For 13 crystals that contain tantalum I calculated Debye temperature, shear modulus, Poisson's ratio and volume per atom with PET-OMat-S. The runs were done in UPET 0.3.1, and the results are in the table.

```
crystal,elastic Debye temperature (K),shear modulus (GPa),Poisson's ratio,volume per atom (Å³)
TaAl12 (Im-3),395,35.07,0.32,17.337
Ta3AlRu2 (P4/mmm),326,80.28,0.31,16.439
TiTaV2Si4 (Pmm2),362,43.86,0.37,14.415
TaVSi4 (C222),594,129.33,0.21,13.817
Ti3Ta5C4 (P3m1),209,24.25,0.44,13.510
Ta4SeS3N4 (I4mm),405,82.46,0.31,13.240
TaNbCo9W (R3m),467,118.92,0.28,11.865
TaN (P-62m),524,179.34,0.26,11.559
TaSi3C4 (P3m1),658,114.09,0.26,11.435
HfTaNbN3 (P2_1/m),485,129.89,0.30,11.241
Ta3VCr2C6 (P3),492,104.75,0.34,10.726
Ti2TaN3 (R32),716,192.16,0.22,10.186
TaFe2B4 (Immm),708,180.01,0.22,8.584
```

There is a positive tendency between Debye temperature and shear modulus. Where the Debye temperature is higher, the shear modulus is mostly higher too. TaSi3C4 and HfTaNbN3 do not fit the tendency. The Debye temperature of TaSi3C4 is higher (658 K against 485 K), while its shear modulus is lower (114.09 GPa against 129.89 GPa).

TaAl12 and Ta3AlRu2 are another exception: TaAl12 has the higher Debye temperature (395 K against 326 K), yet its shear modulus is lower (35.07 GPa against 80.28 GPa). Splitting the table, the 4 crystals that contain nitrogen average 145.96 GPa in shear modulus, against 92.28 GPa for all others. Of all entries, Ti2TaN3 has the highest shear modulus, at 192.16 GPa. Ti3Ta5C4 has the lowest, at 24.25 GPa.